This page collects calculated change in volume per atom, density of states near the Fermi level and distance to the site's neighbours for 11 point defects in crystals that contain ruthenium. The calculations were carried out in the unnamed plane-wave code at the PBEsol level.

| crystal | crystal structure | defect | change in volume (%) | DOS within 0.4 eV of the Fermi level (states/eV per atom) | mean distance to neighbours (Å) |
|---|---|---|---|---|---|
| NbAlRu2 | Heusler | Ge-doped, cell of 32 atoms | -0.13 | 0.3 | 2.6518 |
| Al5Cu3Ru2 | C2/m | 20% Ge | 0.46 | 0.3 | 2.7439 |
| BaRu2As2 | I4/mmm | 3.85% Si | -0.28 | 0.4 | 2.3345 |
| Sr2RuO4 | I4/mmm | 12.5% Cl | 11.53 | 0.5 | 2.3170 |
| ThRu2Ge2 | I4/mmm | Sn-doped, cell of 25 atoms | 1.81 | 0.5 | 2.5907 |
| BaRuO3 | P6_3mc | 8.33% F | -0.26 | 0.6 | 2.1513 |
| FeRuBi2O6 | R3 | Ni-doped, cell of 40 atoms | -0.59 | 0.6 | 2.0509 |
| CaRu4Sn6 | I-42m | Al-doped, cell of 33 atoms | -0.84 | 0.8 | 2.6213 |
| Ru | hcp | 2.78% V | -0.08 | 0.8 | 2.6552 |
| AlCoCuRu | I-4m2 | Fe-doped, cell of 32 atoms | -0.44 | 1.0 | 2.5688 |
| VRu | CsCl type | Ti-doped, cell of 32 atoms | 0.47 | 1.6 | 2.5888 |

When the change in volume per atom and the distance to the site's neighbours are compared across the table, no consistent relation is found.